**A table of maximum atomic spin moment and maximum gap near the Fermi level for point defects in crystals that contain scandium**

We begin with a table of 7 point defects in crystals that contain scandium. It shows the maximum atomic spin moment and maximum gap near the Fermi level of each crystal, calculated in the unnamed code with r2SCAN.

\begin{tabular}{lrrrr}
\hline
crystal & crystal structure & defect & max. spin moment of an atom (μB) & max. gap near the Fermi level (eV) \\
\hline
CuScO2 & P6\_3/mmc & far pair of P dopants, cell of 32 atoms & 0.239 & 1.2 \\
ScAlGa4N6 & Cm & C-doped, cell of 36 atoms & 0.455 & 1.3 \\
Sc3GaO6 & R-3 & Pb-doped, cell of 40 atoms & 0.170 & 2.2 \\
Sc6TeO12 & R-3 & Ti-doped, cell of 38 atoms & 0.156 & 2.2 \\
ScHfTaO6 & P4\_2nm & Ta vacancy, cell of 35 atoms & 1.099 & 2.5 \\
Sc2GaInO6 & R3 & Sc vacancy (site 2 of 2), cell of 39 atoms & 0.613 & 2.8 \\
ScInSi2O7 & C2 & Zn-doped, cell of 44 atoms & 0.140 & 4.3 \\
\hline
\end{tabular}

We find no clear connection between maximum atomic spin moment and maximum gap near the Fermi level among these crystals. Among these crystals, the maximum atomic spin moment is largest for the Ta vacancy in ScHfTaO6 and smallest for Zn-doped ScInSi2O7, with values of 1.099 μB and 0.140 μB respectively.